Listed below are 15 crystals of three elements and their transverse speed of sound, band gap and elastic constant C11, each computed in VASP 6.6.1 with SG4.

```
crystal                    transverse speed of sound (km/s)  band gap (eV)  C11 (GPa)
HfCdN2 (I4_1/amd)                                     2.973          0.642      364.4
CaGeO3 (cubic perovskite)                             4.955          0.874      336.2
Al2CoRu (P4/mmm)                                      4.071          0.000      325.6
SrGeO3 (cubic perovskite)                             4.500          0.206      311.7
BaGeO3 (cubic perovskite)                             4.042          0.000      269.4
MgAl2O4 (spinel)                                      5.246          5.202      267.5
MgGeN2 (I-42d)                                        4.181          2.581      248.7
MgGa2O4 (spinel)                                      3.860          3.269      235.3
Ca2MgO3 (P-3m1)                                       4.797          3.912      221.8
AlAgTe2 (P-4m2)                                       1.672          0.610       76.0
Ga3InSb4 (P-43m)                                      2.099          0.000       72.9
ScCuSe2 (I-42d)                                       1.070          1.052       72.5
Ga2TeS2 (I4_1md)                                      2.116          2.008       57.0
Ga2TeSe2 (I4_1md)                                     1.787          1.585       51.6
Hg3PbTe4 (P-43m)                                      0.773          0.000       43.0
```

In general, the elastic constant C11 is higher where the transverse speed of sound is higher. A counterexample is Ca2MgO3, whose transverse speed of sound (4.797 km/s) is higher than that of HfCdN2 (2.973 km/s) but whose elastic constant C11 (221.8 GPa) is lower than the value for HfCdN2 (364.4 GPa).

MgAl2O4 and Al2CoRu likewise depart from the tendency. The transverse speed of sound of MgAl2O4 is higher (5.246 km/s versus 4.071 km/s), but its elastic constant C11 of 267.5 GPa is lower than the 325.6 GPa obtained for Al2CoRu. Of the crystals listed, HfCdN2 has the highest elastic constant C11, 364.4 GPa, and Hg3PbTe4 has the lowest elastic constant C11, 43.0 GPa.